## Crystals that contain selenium: minimum optical phonon frequency and elastic constant C11

Listed here are 14 crystals that contain selenium with their minimum optical phonon frequency and elastic constant C11, calculated with PET-OMAD-S in UPET. The column for mean atomic mass is derived from the formula alone.

```json
[
  {"crystal": "VSe", "structure": "WC type", "min. optical phonon at Γ (cm⁻¹)": 298.97, "C11 (GPa)": 232, "mean atomic mass (u)": 64.96},
  {"crystal": "TiSiSe", "structure": "P4/nmm", "min. optical phonon at Γ (cm⁻¹)": 131.46, "C11 (GPa)": 219, "mean atomic mass (u)": 51.64},
  {"crystal": "ZrSiSe", "structure": "P4/nmm", "min. optical phonon at Γ (cm⁻¹)": 109.14, "C11 (GPa)": 202, "mean atomic mass (u)": 66.09},
  {"crystal": "Al4TeSeC2", "structure": "R3m", "min. optical phonon at Γ (cm⁻¹)": 23.57, "C11 (GPa)": 165, "mean atomic mass (u)": 42.32},
  {"crystal": "Y4Se3", "structure": "R-3m", "min. optical phonon at Γ (cm⁻¹)": 65.46, "C11 (GPa)": 112, "mean atomic mass (u)": 84.65},
  {"crystal": "MgCdTeSe", "structure": "P4/mmm", "min. optical phonon at Γ (cm⁻¹)": 23.45, "C11 (GPa)": 98, "mean atomic mass (u)": 85.82},
  {"crystal": "Na2LiCuSe2", "structure": "P-6m2", "min. optical phonon at Γ (cm⁻¹)": 62.72, "C11 (GPa)": 98, "mean atomic mass (u)": 45.73},
  {"crystal": "Zn4Te2SeS", "structure": "P3m1", "min. optical phonon at Γ (cm⁻¹)": 22.36, "C11 (GPa)": 90, "mean atomic mass (u)": 78.47},
  {"crystal": "Sr2MgWSe6", "structure": "I4/m", "min. optical phonon at Γ (cm⁻¹)": -79.81, "C11 (GPa)": 78, "mean atomic mass (u)": 85.72},
  {"crystal": "Pb3TeSe2", "structure": "P-3m1", "min. optical phonon at Γ (cm⁻¹)": 41.94, "C11 (GPa)": 75, "mean atomic mass (u)": 151.19},
  {"crystal": "Mg3ZnHg2Se6", "structure": "P3m1", "min. optical phonon at Γ (cm⁻¹)": 15.11, "C11 (GPa)": 67, "mean atomic mass (u)": 84.44},
  {"crystal": "Cd2HgTe2Se", "structure": "P3m1", "min. optical phonon at Γ (cm⁻¹)": 21.57, "C11 (GPa)": 67, "mean atomic mass (u)": 126.60},
  {"crystal": "CuGe4Te2Se3", "structure": "R3m", "min. optical phonon at Γ (cm⁻¹)": 24.38, "C11 (GPa)": 64, "mean atomic mass (u)": 84.62},
  {"crystal": "CsAu4Se3", "structure": "P4/mmm", "min. optical phonon at Γ (cm⁻¹)": -61.30, "C11 (GPa)": 51, "mean atomic mass (u)": 144.71}
]
```

In general, a higher elastic constant C11 goes with a higher minimum optical phonon frequency, with some exceptions. The tendency does not hold for Sr2MgWSe6 and CuGe4Te2Se3. Although the elastic constant C11 of Sr2MgWSe6 is higher (78 GPa against 64 GPa), its minimum optical phonon frequency is lower (-79.81 cm⁻¹ against 24.38 cm⁻¹). The table lists imaginary frequencies as negative numbers. Where one appears, the structure is unstable as given.